# Films that contain sulfur: ionisation energy, band gap and electron affinity

The table lists the ionisation energy, band gap and electron affinity of 8 films that contain sulfur, all calculated with vdW-DF-cx in SIESTA. Before these calculations, we relax the crystal structures with PBE.

| crystal | crystal structure | film | ionisation energy (eV) | band gap (eV) | electron affinity (eV) |
|---|---|---|---|---|---|
| In4SeS5(100) | C2 | 9.7 Å | 6.0 | 0.832 | 5.12 |
| CdHgSeS(11-20) | P3m1 | 8.6 Å | 5.8 | 1.377 | 4.46 |
| AgPS3(110) | C2/m | 17.0 Å | 5.6 | 1.453 | 4.11 |
| Mg4ZnS5(100) | C2/m | 5.3 Å | 5.0 | 1.600 | 3.36 |
| Zn2CdHgS4(11-20) | P3m1 | 8.0 Å | 5.8 | 1.887 | 3.96 |
| Zr5S2O8(001) | – | 14 Å, S at the surface | 6.6 | 2.053 | 4.58 |
| ZnBe3Te2S2(11-20) | R3m | 7.7 Å | 5.6 | 2.214 | 3.41 |
| Cd5Se2S3(010) | Cm | 4.3 Å | 5.9 | 2.244 | 3.62 |

Zr5S2O8(001) has the highest ionisation energy in the table, 6.6 eV, and Mg4ZnS5(100) has the lowest ionisation energy, 5.0 eV. The ionisation energy and the electron affinity mostly go up together in this table. Cd5Se2S3(010) and AgPS3(110) break the tendency. The ionisation energy is higher for Cd5Se2S3(010) (5.9 eV, against 5.6 eV), while the electron affinity is smaller for Cd5Se2S3(010) (3.62 eV, against 4.11 eV).